The table holds calculated volume per atom, minimum optical phonon frequency and maximum zone-centre phonon frequency without LO shift. It covers 13 crystals of space group Cmmm. The calculations used PET-OMat-S in UPET.

| crystal | volume per atom (Å³) | min. optical phonon at Γ (cm⁻¹) | max. phonon at Γ, no LO shift (cm⁻¹) |
|---|---|---|---|
| TaFeSe4 | 21.312 | 12 | 257.53 |
| VCoO4 | 9.499 | -213 | 684.40 |
| TiTaGe2 | 16.690 | -38 | 276.81 |
| TaW5 | 16.454 | 64 | 209.26 |
| TiTaN | 13.003 | 68 | 685.29 |
| NbVSi2 | 14.580 | -103 | 399.01 |
| Al5Co2Pt3 | 13.612 | 33 | 352.39 |
| HfMnGa2 | 16.359 | 69 | 213.81 |
| HfVSe4 | 23.820 | 20 | 266.96 |
| NbMo | 16.924 | 181 | 232.70 |
| TaV4RuO12 | 10.796 | -237 | 832.47 |
| Mg4Ni3Ag | 15.085 | 76 | 308.63 |
| FeSiGe | 13.487 | 100 | 400.26 |

- The volume per atom ranges from 9.499 Å³ for VCoO4 to 23.820 Å³ for HfVSe4.
- The volume per atom and the maximum zone-centre phonon frequency without LO shift tend to move in opposite directions. A larger volume per atom usually comes with a lower maximum zone-centre phonon frequency without LO shift.
- Not every pair fits. For HfVSe4 the volume per atom is 23.820 Å³ and the maximum zone-centre phonon frequency without LO shift is 266.96 cm⁻¹. For TaW5 they are 16.454 Å³ and 209.26 cm⁻¹. The maximum zone-centre phonon frequency without LO shift of HfVSe4 is higher, although its volume per atom is larger.

Read the negative entries as imaginary frequencies. They show that the structure is not stable in this form.